Set: 10 crystals of space group C2/m. Quantities: band gaps. Source: PBEsol+D3(BJ) calculations in GPAW. The input structures had been relaxed with PBEsol first. The column of mean atomic mass needs no calculation. The formula fixes it.

```
crystal  band gap (eV)  mean atomic mass (u)
Si3SnO8          3.341                  27.6
MgZnO2           2.142                  30.4
KHgS             1.023                  90.6
KHgO             0.925                  85.2
KHgSe            0.696                 106.2
KHgTe            0.455                 122.4
Cd2Au3           0.000                 163.1
In2CuSn          0.000                 103.0
Bi               0.000                 209.0
InSb             0.000                 118.3
```

In most cases, where the mean atomic mass is higher, the band gap is smaller. KHgTe goes against this. Its mean atomic mass is higher than that of In2CuSn (122.4 u against 103.0 u). Yet its band gap is larger (0.455 eV against 0.000 eV). Group 1: the 3 crystals that contain oxygen, mean band gap 2.136 eV. Group 2: all others, mean band gap 0.311 eV.

Band gaps from PBEsol+D3(BJ) tend to be smaller than measured band gaps.